# Calculated mean nearest-neighbour distance, surface energy and minimum direct gap for films with (100) faces

For 9 films with (100) faces we calculated mean nearest-neighbour distance, surface energy and minimum direct gap with PBE, using VASP, and collected the results in the table.

| crystal | crystal structure | film | mean nearest-neighbour distance (Å) | surface energy (J/m²) | minimum direct gap (eV) |
|---|---|---|---|---|---|
| ZnHg4Te5(100) | I-4m2 | 9.3 Å | 2.762 | 0.12 | 0.7 |
| Ga4InAs5(100) | Imm2 | 8.3 Å | 2.491 | 0.52 | 1.0 |
| GaIn2AsP2(100) | Imm2 | 8.3 Å | 2.456 | 0.55 | 1.2 |
| Zn5TeSe2S2(100) | I-4m2 | 8.1 Å | 2.395 | 0.29 | 1.5 |
| Al2InAs2P(100) | Imm2 | 8.2 Å | 2.447 | 0.64 | 1.6 |
| MgZnO2(100) | Ama2 | 8.2 Å | 1.936 | 1.28 | 1.9 |
| ZrHfO4(100) | Pmmn | 5.4 Å | 2.064 | 1.65 | 2.6 |
| Si2CN4(100) | Aea2 | 5.5 Å | 1.468 | 1.23 | 3.6 |
| MgF2(100) | rutile | 11.7 Å | 1.977 | 0.67 | 6.5 |

Crystals with a larger mean nearest-neighbour distance mostly have a smaller minimum direct gap. The tendency does not hold for Al2InAs2P(100) and Zn5TeSe2S2(100). The mean nearest-neighbour distance of Al2InAs2P(100) is larger, at 2.447 Å against 2.395 Å, but its minimum direct gap is larger: 1.6 eV against 1.5 eV. Of all entries, MgF2(100) has the largest minimum direct gap (6.5 eV) and ZnHg4Te5(100) the smallest minimum direct gap (0.7 eV).